The table lists the ionisation energy, electron affinity and band gap of 6 films with (110) faces, as calculated with PBE+D4 in VASP 6.6.1. The structures entering these calculations were taken from an earlier relaxation with PBE.

\begin{tabular}{lrrrrr}
\hline
crystal & crystal structure & film & ionisation energy (eV) & electron affinity (eV) & band gap (eV) \\
\hline
KCl(110) & CsCl type & 8.1 Å & 5.5 & 1.4 & 4.132 \\
BaSrO2(110) & P4/mmm & 10.9 Å & 3.0 & 1.1 & 1.921 \\
GaAs(110) & zinc blende & 16.3 Å & 4.9 & 4.2 & 0.674 \\
AlAs(110) & zinc blende & 12.2 Å & 5.3 & 4.3 & 1.030 \\
BaSe(110) & rock salt & 18.9 Å & 3.9 & 2.2 & 1.667 \\
KI(110) & CsCl type & 9.2 Å & 5.0 & 2.0 & 2.971 \\
\hline
\end{tabular}

In most cases, the crystals with a larger band gap are those with a smaller electron affinity. The tendency does not hold for every pair. For KCl(110), the band gap is larger than for BaSrO2(110) (4.132 eV and 1.921 eV), but the electron affinity is larger (1.4 eV and 1.1 eV). The electron affinity ranges from 1.1 eV for BaSrO2(110) to 4.3 eV for AlAs(110).